# Layer spacing, energy above the bulk and mean nearest-neighbour distance of sheets that contain tellurium

Listed here are 9 sheets that contain tellurium with their layer spacing, energy above the bulk and mean nearest-neighbour distance. The values come from calculations with SevenNet-l3i5+D3(BJ), run in SevenNet.

| crystal | form | layer spacing (Å) | energy above the bulk (J/m²) | mean nearest-neighbour distance (Å) |
|---|---|---|---|---|
| BiSbTe3 | 2 layers | 10.09 | 0.45 | 3.0426 |
| In6TeSe4S | 2 layers | 8.57 | 0.26 | 2.6476 |
| Sb4Te3Se3 | 2 layers | 9.76 | 0.43 | 2.9110 |
| Sb2Te2S | 3 layers | 9.37 | 0.47 | 2.9031 |
| GaTe | 3 layers | 7.22 | 0.33 | 2.5562 |
| BiSb3Te4Se2 | 2 layers | 9.74 | 0.46 | 2.9369 |
| As2Te3 | 2 layers | 6.99 | 0.46 | 2.7340 |
| BiSbTe2Se | 2 layers | 9.95 | 0.42 | 3.0129 |
| BiSbTeSe2 | 3 layers | 9.66 | 0.41 | 2.9080 |

A larger layer spacing goes, on the whole, with a larger mean nearest-neighbour distance. Against the trend, In6TeSe4S combines a larger layer spacing than As2Te3 (8.57 Å versus 6.99 Å) with a smaller mean nearest-neighbour distance (2.6476 Å versus 2.7340 Å). Of the crystals listed, BiSbTe3 has the largest mean nearest-neighbour distance, 3.0426 Å, and GaTe the smallest, 2.5562 Å.